### Maximum zone-centre phonon frequency without LO shift, Poisson's ratio and shear modulus across crystals that contain silver

Take 9 crystals that contain silver. Their maximum zone-centre phonon frequency without LO shift, Poisson's ratio and shear modulus were worked out with PBEsol in VASP, and that is what the table shows.

```
crystal   structure  max. phonon at Γ, no LO shift (cm⁻¹)  Poisson's ratio  shear modulus (GPa)
CuAgSn2       P-3m1                                   203            0.338                29.76
MgZnAg2     Heusler                                   248            0.362                28.14
CuAgCl2      P4/mmm                                   231            0.439                 8.09
Ag4TeSe          Pc                                   163            0.404                14.76
K2AgI3        P-3m1                                   146            0.398                 4.27
Zn2AgAu     Heusler                                   156            0.405                26.42
TiAl2Ag      P4/mmm                                   293            0.313                50.17
LuAgS2         R-3m                                   281            0.400                17.19
CuAg2PS4        I-4                                   467            0.428                11.42
```

If you run down the column, TiAl2Ag has the highest shear modulus at 50.17 GPa, and K2AgI3 has the lowest at 4.27 GPa. Looking across the table, a higher Poisson's ratio tends to come with a lower shear modulus. Compare Zn2AgAu with K2AgI3. The Poisson's ratio is higher for Zn2AgAu (0.405 against 0.398), but the shear modulus of Zn2AgAu is higher (26.42 GPa against 4.27 GPa).